Table of volume per atom, formation energy and density for crystals of space group P-1

For each of the 8 crystals of space group P-1 below, the volume per atom, formation energy and density were calculated with r2SCAN, using the unnamed code.

```
crystal        volume per atom (Å³)  formation energy (eV/atom)  density (g/cm³)
Sc2Al4GaInO12                 10.42                       -2.89            4.578
ZrHf3O8                       11.15                       -3.75            9.370
MgMnW2O8                      11.17                       -2.48            7.119
Nb2Cu3O8                      11.52                       -1.88            5.592
PdPt3Si4                      14.99                       -0.66           11.132
TaW12Mo                       16.01                       -0.04           18.398
Al2AgAu                       16.93                       -0.21            8.800
Na4Ag5P3                      32.27                       -0.10            3.106
```

Within this set, the density and the formation energy vary largely independently of each other. Of the crystals listed, TaW12Mo has the highest density (18.398 g/cm³) and Na4Ag5P3 the lowest (3.106 g/cm³).